## Crystals with the cubic perovskite structure: calculated net spin moment per atom and degree of spin polarisation near the Fermi level

The table below lists the net spin moment per atom and degree of spin polarisation near the Fermi level of 6 crystals with the cubic perovskite structure, as calculated with PBE in CP2K 2026.2. The geometries entering the workflow had already been relaxed using PBEsol, not the method of the property calculations. While the other values are calculated, the mean atomic mass is simply obtained from the chemical formula.

<table>
<tr><th>crystal</th><th>net moment per atom (μB)</th><th>mean atomic mass (u)</th><th>degree of spin polarisation (%)</th></tr>
<tr><td>YFeO3</td><td>0.513</td><td>38.55</td><td>67.21</td></tr>
<tr><td>KCoF3</td><td>0.600</td><td>31.01</td><td>100.00</td></tr>
<tr><td>KCrF3</td><td>0.800</td><td>29.62</td><td>100.00</td></tr>
<tr><td>LaMnO3</td><td>0.728</td><td>48.37</td><td>21.25</td></tr>
<tr><td>SrFeO3</td><td>0.696</td><td>38.29</td><td>24.48</td></tr>
<tr><td>InFeO3</td><td>0.567</td><td>43.73</td><td>51.25</td></tr>
</table>

With mean atomic mass values of 38.55 u and 38.29 u, YFeO3 and SrFeO3 are close in this respect, but their degree of spin polarisation near the Fermi level values of 67.21 % and 24.48 % set them clearly apart. The two properties tend to move in opposite directions: where the mean atomic mass is higher, the degree of spin polarisation near the Fermi level is usually lower. A counterexample appears with YFeO3 and SrFeO3: with 38.55 u against 38.29 u, YFeO3 has the higher mean atomic mass, and still its degree of spin polarisation near the Fermi level is higher, at 67.21 % compared with 24.48 %.